For 10 crystals of space group R3m we compute the mean nearest-neighbour distance and formation energy with revPBE in SIESTA. The table gives the values. The column for the mean atomic mass follows from each formula and needs no calculation.

\begin{tabular}{lrrr}
\hline
crystal & mean nearest-neighbour distance (Å) & formation energy (eV/atom) & mean atomic mass (u) \\
\hline
Si3Ge3C2 & 2.1468 & 0.4928 & 40.77 \\
TiTaNb2N4 & 2.1849 & -1.2284 & 58.83 \\
AlIn4As2N3 & 2.2671 & 0.0261 & 67.81 \\
Al3Ga2Sb2As3 & 2.5646 & -0.3207 & 68.87 \\
Ge3Sn3C2 & 2.3092 & 0.5119 & 74.76 \\
LaCuSbCl & 2.5287 & -0.6498 & 89.92 \\
Cd5Te2Se2S & 2.7006 & -0.5207 & 100.73 \\
Ge3Pb3C2 & 2.3485 & 0.6163 & 107.94 \\
AuSbTeSe & 2.9223 & 0.0040 & 131.33 \\
Hg5Te2Se2S & 2.7042 & -0.3453 & 144.82 \\
\hline
\end{tabular}

- Sorting by mean nearest-neighbour distance, we find that the mean atomic mass mostly rises along with it.
- Al3Ga2Sb2As3 departs from this tendency. Its mean nearest-neighbour distance is larger than that of Ge3Pb3C2 (2.5646 Å against 2.3485 Å), but its mean atomic mass is lower (68.87 u against 107.94 u).
- AuSbTeSe gives the largest mean nearest-neighbour distance, 2.9223 Å. At the other end, Si3Ge3C2 gives 2.1468 Å.